## Values of band gaps for a set of crystals that contain sulfur

Here are 15 crystals that contain sulfur with their band gaps, calculated with B3PW91 using PySCF 2.15.1. All structures had been relaxed beforehand with PBEsol. Unlike the other columns, the mean atomic mass is simply worked out from the formula.

| crystal | structure | band gap (eV) | mean atomic mass (u) |
|---|---|---|---|
| ZnS | zinc blende | 3.580 | 49 |
| TiSnS4 | I-4 | 2.252 | 49 |
| K2BaS2 | P-3m1 | 4.244 | 56 |
| Cu3TeS3Cl | R3m | 1.844 | 56 |
| HfTiS4 | I-4 | 2.857 | 59 |
| SiPbS4 | I-4 | 2.082 | 61 |
| Rb2S | P6_3/mmc | 3.525 | 68 |
| Ge2TeS | Cm | 1.322 | 76 |
| Cd3HgS4 | P3m1 | 1.745 | 83 |
| Sn3PbS4 | Pm-3m | 0.000 | 86 |
| Ba2SeS | P4/mmm | 3.331 | 96 |
| Hg2SeS | P3m1 | 0.000 | 128 |
| Pb2SeS | P4/mmm | 1.043 | 131 |
| Pb2SeS | C2/m | 0.986 | 131 |
| Hg2TeS | P3m1 | 0.000 | 140 |

On the whole, the band gap falls as the mean atomic mass rises in this table. Ba2SeS doesn't follow this. Its mean atomic mass is higher than that of Cu3TeS3Cl (96 u against 56 u), yet its band gap, 3.331 eV, is larger than the 1.844 eV of Cu3TeS3Cl. The same goes for Rb2S compared with TiSnS4. Its mean atomic mass is higher, 68 u versus 49 u, but its band gap, at 3.525 eV, is larger than the 2.252 eV of TiSnS4. On average, the band gap is 0.582 eV for the 3 crystals that contain mercury and 2.256 eV for the others.